**Values of distance to the site's neighbours and substitution energy in point defects in crystals that contain magnesium**

The following table gives calculated distance to the site's neighbours and substitution energy for 9 point defects in crystals that contain magnesium. The calculations used PBEsol as implemented in the unnamed plane-wave code.

| crystal | crystal structure | defect | mean distance to neighbours (Å) | substitution energy (eV) |
|---|---|---|---|---|
| Mg3Sc2Ru | P4/mmm | Li-doped, cell of 54 atoms | 3.13 | -0.040 |
| Mg6GaSb | Pmm2 | Si-doped, cell of 32 atoms | 3.05 | 0.642 |
| KNaMg2F6 | P4/mmm | Cs-doped, cell of 40 atoms | 2.91 | 0.536 |
| MgSe | wurtzite | Bi-doped, cell of 72 atoms | 2.83 | 3.788 |
| MgGeP2 | I-42d | Bi-doped, cell of 40 atoms | 2.75 | 2.833 |
| MgHgS2 | Cm | Cd-doped, cell of 32 atoms | 2.52 | 1.562 |
| MgInAg2F7 | Imma | Hg-doped, cell of 44 atoms | 2.32 | 4.405 |
| MgF2 | rutile | H-doped, cell of 24 atoms | 1.97 | 5.082 |
| MgCu2SiS4 | Pmn2_1 | B-doped, cell of 32 atoms | 1.94 | 1.202 |

Among the crystals listed, H-doped MgF2 has the highest substitution energy, at 5.082 eV, and Li-doped Mg3Sc2Ru the lowest substitution energy, at -0.040 eV. A higher substitution energy tends to go with a smaller distance to the site's neighbours, although not in every case.

Take Bi-doped MgSe and B-doped MgCu2SiS4. The substitution energy of Bi-doped MgSe is higher, 3.788 eV against 1.202 eV, but its distance to the site's neighbours, 2.83 Å, is larger than that of B-doped MgCu2SiS4, 1.94 Å. Of the entries, 3 contain fluorine. Their substitution energy averages 3.341 eV, against 1.665 eV for the others. Defect energies are stated for neutral defects, with atoms exchanged against the pure elements.